The mean nearest-neighbour distance and surface energy of films with (010) faces that contain oxygen from calculation

Collected below are the mean nearest-neighbour distance and surface energy of 7 films with (010) faces that contain oxygen, obtained from PBE calculations carried out with CP2K.

| crystal | crystal structure | film | mean nearest-neighbour distance (Å) | surface energy (J/m²) |
|---|---|---|---|---|
| HfO2(010) | Pca2_1 | 15.2 Å | 2.0500 | 1.952 |
| ZrHfO4(010) | Cmmm | 10.4 Å | 2.0336 | 1.062 |
| Sr2ZnWO6(010) | P2_1/c | 11.2 Å | 2.0071 | 1.076 |
| NbRuO4(010) | Cmmm | 9.9 Å | 1.9876 | 0.664 |
| NbWO4(010) | Cmmm | 7.0 Å | 1.9580 | 0.974 |
| TiO2(010) | Pnma | 7.5 Å | 1.8254 | 0.354 |
| SiGeO4(010) | P2_12_12 | 4.7 Å | 1.6648 | 0.418 |

At the upper end of the surface energy values stands HfO2(010) with 1.952 J/m². The lower end is held by TiO2(010), with 0.354 J/m². Crystals with a larger mean nearest-neighbour distance tend to have a higher surface energy as well. A comparison of ZrHfO4(010) with Sr2ZnWO6(010) runs the other way. With 2.0336 Å against 2.0071 Å, the mean nearest-neighbour distance of ZrHfO4(010) is larger, while its surface energy, 1.062 J/m² against 1.076 J/m², is lower.